For 10 crystals of space group C2/c I computed band gaps at the SCAN level in VASP. The table gives the values. Before these calculations, I had relaxed the crystal structures with PBEsol. I derived the mean atomic mass from each formula. It is not a calculated result.

| crystal | band gap (eV) | mean atomic mass (u) |
|---|---|---|
| NaInSi2O6 | 4.3 | 29 |
| SrC2S2N2 | 4.1 | 29 |
| BaC2S2N2 | 4.3 | 36 |
| PdSeO4 | 1.7 | 42 |
| ScTaO4 | 4.2 | 48 |
| Sr2ScTaO6 | 3.9 | 50 |
| SbO2 | 2.6 | 51 |
| Sr2ScBiO6 | 2.3 | 53 |
| Cd2P3I | 1.5 | 74 |
| Co2Os | 0.0 | 103 |

The band gap and the mean atomic mass tend to move in opposite directions: a larger band gap usually comes with a lower mean atomic mass. An exception is Sr2ScTaO6: its band gap (3.9 eV) is larger than that of PdSeO4 (1.7 eV), yet its mean atomic mass (50 u) is higher than that of PdSeO4 (42 u).